We run HSE06@PBE calculations in GPAW on 16 crystals of four elements and collect their minimum direct gaps in the table below. The geometry comes from another method: we relax each crystal structure with PBEsol before computing anything else. We work out the mean atomic mass from the formula, so it isn't a result of the calculations.

| crystal | mean atomic mass (u) | minimum direct gap (eV) |
|---|---|---|
| CsAlMo2O8 (P-3m1) | 40.0 | 5.745 |
| LaYNb2O8 (C2) | 45.1 | 5.738 |
| Li6NbAsO8 (P2) | 21.1 | 5.397 |
| ZnAlGaO4 (Imma) | 32.3 | 5.070 |
| Sr2LaNbO6 (Pmm2) | 50.3 | 4.271 |
| Si2GePbO8 (C2) | 38.7 | 3.696 |
| Cs2AgAsCl6 (Fm-3m) | 66.1 | 3.321 |
| SiSnSe2S2 (C2) | 61.5 | 2.633 |
| SrZnNF (P4/nmm) | 46.5 | 2.549 |
| MgZn4CdO6 (Cm) | 41.2 | 2.505 |
| AlGa3In2N6 (P31m) | 45.8 | 2.395 |
| Cs2BaSnI6 (P4/m) | 128.3 | 2.180 |
| MgZnPI (P3m1) | 61.9 | 1.729 |
| AlGaInAs3 (Cm) | 72.7 | 1.286 |
| Zn4TeSeS2 (P3m1) | 66.5 | 1.272 |
| Mg4CdHgAs4 (Pm) | 71.0 | 0.648 |

If we scan the minimum direct gap column, CsAlMo2O8 comes out on top and Mg4CdHgAs4 ends up at the bottom. If we compare any two crystals, the one with the larger minimum direct gap most often has the lower mean atomic mass. Sr2LaNbO6 breaks this: its minimum direct gap is 4.271 eV against 2.505 eV for MgZn4CdO6, so it has the larger minimum direct gap, yet its mean atomic mass of 50.3 u is higher than the 41.2 u of MgZn4CdO6. We also see it for Cs2AgAsCl6 compared with AlGa3In2N6: Cs2AgAsCl6 has the larger minimum direct gap, 3.321 eV to 2.395 eV, while its mean atomic mass of 66.1 u is higher than the 45.8 u we get for AlGa3In2N6. Averaging the minimum direct gap over the 7 crystals that contain oxygen gives 4.632 eV. Over the remaining crystals it gives 2.001 eV.